The table covers 7 crystals that contain carbon. Its columns give the density of states near the Fermi level and Fermi velocity, as calculated with PW91 in VASP 6.6.1. The calculations used structures relaxed beforehand with PBEsol. Unlike the other values, the mean atomic mass follows directly from the formula.

| crystal | structure | DOS within 0.2 eV of the Fermi level (states/eV per atom) | mean Fermi velocity (×10⁵ m/s) | mean atomic mass (u) |
|---|---|---|---|---|
| TaNbC2 | P-6m2 | 0.8 | 3.590 | 74.47 |
| TaNbC2 | R-3m | 0.3 | 7.465 | 74.47 |
| ZrTaC2 | R-3m | 0.3 | 7.268 | 74.05 |
| MoC | NiAs type | 0.4 | 3.800 | 53.98 |
| Nb2CN | P3m1 | 0.7 | 3.690 | 52.96 |
| NbSiGeC | P3m1 | 0.3 | 5.841 | 51.41 |
| CrC | WC type | 0.3 | 3.772 | 32.00 |

- The lowest Fermi velocity is found for TaNbC2 (P-6m2), with 3.590 ×10⁵ m/s. The highest is found for TaNbC2 (R-3m), with 7.465 ×10⁵ m/s.
- Crystals with a higher Fermi velocity mostly have a lower density of states near the Fermi level.
- The tendency does not hold for MoC and CrC. The Fermi velocity of MoC is higher: 3.800 ×10⁵ m/s against 3.772 ×10⁵ m/s. But its density of states near the Fermi level is higher: 0.4 states/eV per atom against 0.3 states/eV per atom.
- The 3 crystals that contain tantalum have a mean Fermi velocity of 6.108 ×10⁵ m/s. The others have a mean of 4.276 ×10⁵ m/s.